# Crystals that contain silicon: density of states near the Fermi level and minimum optical phonon frequency

For 11 crystals that contain silicon, density of states near the Fermi level and minimum optical phonon frequency were computed with PBEsol, using SIESTA, and are collected below.

\begin{tabular}{lrrr}
\hline
crystal & structure & DOS within 0.2 eV of the Fermi level (states/eV per atom) & min. optical phonon at Γ (cm⁻¹) \\
\hline
WMoSi4 & Cmmm & 0.08 & 176.6 \\
SiC & Pmma & 0.21 & 276.8 \\
Pt2Si & I4/mmm & 0.25 & 134.0 \\
PtSi & P2\_13 & 0.25 & 56.4 \\
NiSi & Pmmn & 0.28 & 171.3 \\
HfMoSi2 & Pmm2 & 0.44 & 145.5 \\
PdPtSi & half-Heusler & 0.45 & 176.9 \\
TiPdSi2 & Pmmm & 0.46 & 88.2 \\
ZrSiGe2 & P-4m2 & 0.60 & -40.9 \\
CoPdSi & half-Heusler & 0.62 & 241.4 \\
RuSi2 & fluorite & 0.74 & 261.6 \\
\hline
\end{tabular}

Plotted against each other, minimum optical phonon frequency and density of states near the Fermi level scatter without a clear trend in this set. RuSi2 has the highest density of states near the Fermi level of the set, 0.74 states/eV per atom, while the lowest density of states near the Fermi level is that of WMoSi4, 0.08 states/eV per atom.

In this table, a minus sign on a phonon frequency means that the frequency is imaginary, and with such a mode the structure cannot be stable in its present form.